Below are 13 films that contain selenium with their surface energy, minimum direct gap, ionisation energy and electron affinity, as calculated in VASP 6.6.1 with PBEsol.

```
crystal,crystal structure,film,surface energy (J/m²),minimum direct gap (eV),ionisation energy (eV),electron affinity (eV)
Mg2ZnHgSe4(010),Cm,8.4 Å,0.329,1.81,5.998,4.193
ScCuSe2(110),I-42d,6.0 Å,0.381,1.19,5.402,4.242
Zn2TeSe(11-20),R3m,6.2 Å,0.356,1.78,5.412,3.792
AlAgSe2(110),I-42d,6.3 Å,0.379,1.39,5.843,4.558
AlGaSe3(010),Cm,7.6 Å,0.290,0.96,5.337,4.376
MgCd3Se2S2(010),Cm,8.4 Å,0.404,1.84,6.028,4.189
CdPbTeSe(11-20),P3m1,6.9 Å,0.193,1.75,5.000,3.437
MgZnSe2(11-20),P3m1,8.2 Å,0.390,2.39,6.055,3.662
ZnSe(110),zinc blende,10.0 Å,0.417,1.78,5.659,3.879
GePbSeS(100),Pmn2_1,4.0 Å,0.253,1.37,4.749,3.642
Zn5SeS4(100),Imm2,3.8 Å,0.401,2.76,6.009,3.249
Zn3BeSeS3(11-20),R3m,7.5 Å,0.405,2.62,6.011,3.395
Ge3TeSeS(010),Cm,9.9 Å,0.369,0.74,4.763,4.183
```

There is a rough trend that the ionisation energy is higher where the minimum direct gap is larger. The trend breaks for Zn2TeSe(11-20) and AlAgSe2(110). Zn2TeSe(11-20) has a minimum direct gap of 1.78 eV and AlAgSe2(110) one of 1.39 eV, yet the ionisation energy is 5.412 eV for Zn2TeSe(11-20) and 5.843 eV for AlAgSe2(110), so lower for Zn2TeSe(11-20).

Likewise, CdPbTeSe(11-20) has the larger minimum direct gap when set against ScCuSe2(110) (1.75 eV and 1.19 eV), yet its ionisation energy is lower, with 5.000 eV for CdPbTeSe(11-20) and 5.402 eV for ScCuSe2(110). The largest minimum direct gap in the table belongs to Zn5SeS4(100) (2.76 eV), the smallest minimum direct gap to Ge3TeSeS(010) (0.74 eV). If we split the table, the 6 crystals that contain zinc average 2.19 eV in minimum direct gap, and the remaining ones 1.32 eV.